# Calculated layer spacing and mean nearest-neighbour distance of sheets that contain hafnium

We calculated the layer spacing and mean nearest-neighbour distance of 8 sheets that contain hafnium with SevenNet-l3i5+D3(BJ) as implemented in SevenNet 0.13.0, and the values are collected in the table.

```
crystal                       form  layer spacing (Å)  mean nearest-neighbour distance (Å)
ZrHf2Se6                  2 layers               6.16                                2.674
HfSe2      turned 180°, Se over Se               6.77                                2.671
ZrHfSe2S2                 2 layers               5.98                                2.587
ZrHfS4                    2 layers               5.79                                2.547
ZrHf3S8                   2 layers               5.80                                2.541
HfS2                      2 layers               5.80                                2.539
Hf2PS2Cl                  4 layers               5.90                                2.523
Hf2TiS6                   2 layers               5.72                                2.474
```

- When the crystals were compared pairwise, the one with the larger layer spacing usually also had the larger mean nearest-neighbour distance.
- The trend was broken by Hf2PS2Cl and ZrHfS4: although the layer spacing was larger for Hf2PS2Cl (5.90 Å) than for ZrHfS4 (5.79 Å), the mean nearest-neighbour distance of Hf2PS2Cl was smaller, at 2.523 Å against 2.547 Å.
- With 2.674 Å, ZrHf2Se6 showed the largest mean nearest-neighbour distance of all entries. At the other end, the mean nearest-neighbour distance of Hf2TiS6 was 2.474 Å.